Crystals that contain palladium: net spin moments per atom

Given: the net spin moments per atom of 15 crystals that contain palladium, as calculated with r2SCAN+rVV10 in VASP 6.6.1. Structures: relaxed with PBE before the calculations reported here. Unlike the other columns, the mean atomic mass comes from the formula, not from the calculations.

\begin{tabular}{lrr}
\hline
crystal & mean atomic mass (u) & net moment per atom (μB) \\
\hline
CoPd3 (Cu3Au type) & 95 & 0.8 \\
FePd3 (Cu3Au type) & 94 & 1.1 \\
Mn2FePd9 (P4/mmm) & 94 & 1.2 \\
MnPdSb (half-Heusler) & 94 & 1.4 \\
FeNiPdPt (Pmmm) & 104 & 1.3 \\
Cu2PdRh3 (P-62m) & 90 & 0.5 \\
Ni3Pd (Fm-3m) & 71 & 0.6 \\
CoPd (R-3m) & 83 & 1.1 \\
PdRuSi (P-62m) & 79 & 0.2 \\
FePd (CsCl type) & 81 & 1.8 \\
Co3Ni3Pd2 (Pm) & 71 & 1.1 \\
Ni2PdPt (I4/mmm) & 105 & 0.6 \\
Ni2PdPt (P2/m) & 105 & 0.6 \\
Ni2PdPt (R-3m) & 105 & 0.6 \\
Co2NiPd (Pmmm) & 71 & 1.3 \\
\hline
\end{tabular}

Across this table, net spin moment per atom and mean atomic mass vary without a clear connection. The net spin moment per atom ranges from 0.2 μB for PdRuSi to 1.8 μB for FePd.